Crystals of space group Cmmm that contain bismuth and their lattice parameter c and formation energy

We calculated the lattice parameter c and formation energy of 6 crystals of space group Cmmm that contain bismuth with PET-MAD-S 1.6. The runs were done in UPET. The table shows the results.

| crystal | c (Å) | formation energy (eV/atom) |
|---|---|---|
| Sc2BiF9 | 4.25 | -3.65 |
| AgBiF4 | 3.76 | -2.02 |
| TlBiCl4 | 4.18 | -1.16 |
| TaBiSe4 | 3.95 | -0.43 |
| NbBiSe4 | 3.98 | -0.43 |
| Ag9AuBi2 | 4.24 | 0.06 |

The lattice parameter c is largest for Sc2BiF9 (4.25 Å) and smallest for AgBiF4 (3.76 Å). No clear tendency connects the formation energy with the lattice parameter c in these crystals.